## Formation energies of crystals of space group Cm

The formation energies of 7 crystals of space group Cm in this table come from PBE+D3(BJ) calculations in GPAW. Unlike the other columns, mean atomic mass needs no calculation beyond the formula.

```
crystal       formation energy (eV/atom)  mean atomic mass (u)
Nb3WSe4S4                          -0.94                 75.56
W2MoSeS5                           -0.92                 78.10
NbW3SeS7                           -0.97                 78.98
ZrTiSnSe6                          -0.90                 81.29
Bi2Sb2TeS5                         -0.38                 94.94
Ga3Tl3TeSe5                        -0.33                112.06
BiSbAs2Te5Se                       -0.07                119.76
```

A higher formation energy is mostly found in crystals whose mean atomic mass is higher. Compare NbW3SeS7 and Nb3WSe4S4: the mean atomic mass is higher for NbW3SeS7 (78.98 u, against 75.56 u), but the formation energy is lower (-0.97 eV/atom, against -0.94 eV/atom).